### Crystals of space group P4/mmm and their calculated basal-plane product of resistivity and mean free path and density

Each of the 7 crystals of space group P4/mmm in the table was calculated with r2SCAN using the unnamed code, and the columns give their basal-plane product of resistivity and mean free path and density.

```
crystal   basal-plane product of resistivity and mean free path (×10⁻¹⁶ Ω m²)  density (g/cm³)
NiRu                                                                     4.46             11.0
NbCo2Ru                                                                  7.59             10.2
HfTiN2                                                                   6.36              9.9
NiAuSn4                                                                 11.05              8.9
TiAl3Ni2                                                                10.05              5.2
MgZr2Ti                                                                 13.02              4.9
Al2Cu                                                                   10.73              4.1
```

Of the crystals listed, NiRu has the highest density, 11.0 g/cm³, and Al2Cu the lowest, 4.1 g/cm³. There is a general tendency in the table for the density to be lower when the basal-plane product of resistivity and mean free path is larger. NbCo2Ru and HfTiN2 show that the rule can fail. The basal-plane product of resistivity and mean free path is larger for NbCo2Ru (7.59 ×10⁻¹⁶ Ω m²) than for HfTiN2 (6.36 ×10⁻¹⁶ Ω m²), whereas the density is higher for NbCo2Ru (10.2 g/cm³) than for HfTiN2 (9.9 g/cm³).